**Density of states near the Fermi level and work function in a set of films with (11-20) faces that contain carbon**

Listed here are 13 films with (11-20) faces that contain carbon with their density of states near the Fermi level and work function, calculated at the r2SCAN level using the unnamed plane-wave code. The structures used here had previously been relaxed with PBEsol.

\begin{tabular}{lrrrr}
\hline
crystal & crystal structure & film & DOS within 0.2 eV of the Fermi level (states/eV per atom) & work function (eV) \\
\hline
Hf4Ta6C5(11-20) & – & 8 Å, Hf at the surface & 0.8 & 3.19 \\
ZrWC2(11-20) & P-6m2 & 9.1 Å & 0.5 & 3.39 \\
TaNbC(11-20) & – & 9 Å, Ta at the surface & 0.5 & 3.45 \\
Ta6Nb4C5(11-20) & – & 8 Å, Nb at the surface & 0.7 & 3.55 \\
Ti4HgPbC2(11-20) & P-6m2 & 6.3 Å & 0.9 & 3.61 \\
Ta2Nb3WC3(11-20) & – & 9 Å, W at the surface & 0.6 & 3.72 \\
Ti2InC(11-20) & P6\_3/mmc & 4.7 Å & 0.7 & 3.80 \\
Ta2Nb2C3(11-20) & R3m & 7.8 Å & 0.6 & 3.82 \\
TiTaC2(11-20) & R-3m & 4.6 Å & 0.5 & 3.99 \\
MoGeC2(11-20) & P3m1 & 8.0 Å & 0.3 & 4.53 \\
Si3GeSnC3(11-20) & R3m & 5.0 Å & 0.3 & 4.66 \\
WSiC2(11-20) & R3m & 9.3 Å & 0.4 & 4.66 \\
Si2GeC(11-20) & R3m & 6.8 Å & 0.2 & 4.70 \\
\hline
\end{tabular}

A higher density of states near the Fermi level usually goes with a smaller work function in this table. Compared with ZrWC2(11-20), Ti2InC(11-20) has a higher density of states near the Fermi level, 0.7 states/eV per atom against 0.5 states/eV per atom. Its work function, however, is larger: 3.80 eV for Ti2InC(11-20) and 3.39 eV for ZrWC2(11-20). Ta2Nb3WC3(11-20) and TaNbC(11-20) also depart from the tendency. Although the density of states near the Fermi level of Ta2Nb3WC3(11-20) is higher, at 0.6 states/eV per atom compared with 0.5 states/eV per atom for TaNbC(11-20), its work function (3.72 eV) is larger than that of TaNbC(11-20) (3.45 eV). Taking the 3 crystals that contain germanium as a group, I obtain a mean density of states near the Fermi level of 0.3 states/eV per atom, against 0.6 states/eV per atom for all other entries. The density of states near the Fermi level ranges from 0.2 states/eV per atom for Si2GeC(11-20) to 0.9 states/eV per atom for Ti4HgPbC2(11-20).